## Calculated maximum atomic spin moment, degree of spin polarisation near the Fermi level and density of states near the Fermi level of crystals of three elements

For a first look at crystals of three elements, the table shows the maximum atomic spin moment, degree of spin polarisation near the Fermi level and density of states near the Fermi level of 17 of them, as calculated with PBEsol in CP2K. The crystal structures themselves come from an earlier relaxation with r2SCAN, a separate method. The mean atomic mass in the table is not a result of the calculations. It follows directly from the chemical formula.

| crystal | structure | max. spin moment of an atom (μB) | degree of spin polarisation (%) | DOS within 0.2 eV of the Fermi level (states/eV per atom) | mean atomic mass (u) |
|---|---|---|---|---|---|
| Mn4GeTe5 | R-3m | 4.82 | 20 | 0.3 | 93 |
| MnPtBi | P4_2/mmc | 4.61 | 12 | 0.5 | 153 |
| MnPtSn | P4_2/mmc | 4.45 | 14 | 0.5 | 123 |
| MnPtGe | P4_2/mmc | 4.32 | 7 | 0.5 | 108 |
| MnRhAs | P-62m | 3.87 | 32 | 0.7 | 78 |
| MnFe3Co2 | P-3m1 | 2.73 | 12 | 0.7 | 57 |
| Mn2SiGe | P2_1 | 2.19 | 3 | 0.6 | 53 |
| LuMn2Si2 | I4/mmm | 2.16 | 18 | 0.6 | 68 |
| SrRuO3 | cubic perovskite | 1.23 | 6 | 0.5 | 47 |
| VPb2O4 | I4/mmm | 1.08 | 88 | 0.3 | 76 |
| NbCrN2 | P-6m2 | 0.85 | 74 | 0.6 | 43 |
| LiNiO2 | R-3m | 0.80 | 100 | 0.6 | 24 |
| NaNiO2 | R-3m | 0.79 | 100 | 0.6 | 28 |
| CaCoF6 | R-3m | 0.77 | 100 | 0.6 | 27 |
| K2IrF6 | P-3m1 | 0.73 | 98 | 0.8 | 43 |
| NaNiO2 | C2/m | 0.73 | 97 | 0.2 | 28 |
| SrCuO2 | Cmcm | 0.52 | 61 | 0.4 | 46 |

The mean atomic mass and the degree of spin polarisation near the Fermi level tend to move in opposite directions: where the mean atomic mass is higher, the degree of spin polarisation near the Fermi level is mostly lower. Here is one case that does not fit: the mean atomic mass is 93 u for Mn4GeTe5 and 47 u for SrRuO3, while the degree of spin polarisation near the Fermi level is 20 % for Mn4GeTe5 and 6 % for SrRuO3, so Mn4GeTe5 has the higher degree of spin polarisation near the Fermi level of the two. The 8 crystals that contain manganese have a mean degree of spin polarisation near the Fermi level of 15 %. For the others, the mean is 80 %.